Comparing elastic constant C13 and Young's modulus in crystals of space group R-3m that contain molybdenum

Using the unnamed code with PBEsol, the elastic constant C13 and Young's modulus were calculated for 8 crystals of space group R-3m that contain molybdenum. The table below shows what came out. Unlike the other columns, the mean atomic mass needs no calculation of this kind. We can work it out from the formula alone.

```json
[
  {"crystal": "Nb2Co3Mo", "mean atomic mass (u)": 76.4, "C13 (GPa)": 176.4, "Young's modulus (GPa)": 291.32},
  {"crystal": "Nb2Fe3Mo", "mean atomic mass (u)": 74.9, "C13 (GPa)": 186.8, "Young's modulus (GPa)": 275.20},
  {"crystal": "Nb2V3Mo", "mean atomic mass (u)": 72.4, "C13 (GPa)": 168.6, "Young's modulus (GPa)": 175.81},
  {"crystal": "Ta2Mo3", "mean atomic mass (u)": 129.9, "C13 (GPa)": 198.9, "Young's modulus (GPa)": 274.92},
  {"crystal": "Nb2Mo3", "mean atomic mass (u)": 94.7, "C13 (GPa)": 190.6, "Young's modulus (GPa)": 254.07},
  {"crystal": "MoGeO2", "mean atomic mass (u)": 50.1, "C13 (GPa)": 46.3, "Young's modulus (GPa)": 212.00},
  {"crystal": "ZrMoSi2", "mean atomic mass (u)": 60.8, "C13 (GPa)": 136.1, "Young's modulus (GPa)": 118.59},
  {"crystal": "V3Mo2", "mean atomic mass (u)": 68.9, "C13 (GPa)": 193.4, "Young's modulus (GPa)": 205.62}
]
```

Comparing any two crystals in the table, the one with the higher elastic constant C13 will usually have the higher mean atomic mass too. This is a general pattern rather than a rule without exceptions. One exception is given by V3Mo2 and Nb2Co3Mo, with values of elastic constant C13 of 193.4 GPa and 176.4 GPa and values of mean atomic mass of 68.9 u and 76.4 u. Here the crystal with the higher elastic constant C13, V3Mo2, has the lower mean atomic mass. Of all the crystals in the table, Ta2Mo3 has the highest elastic constant C13, at 198.9 GPa, and MoGeO2 has the lowest elastic constant C13, at 46.3 GPa.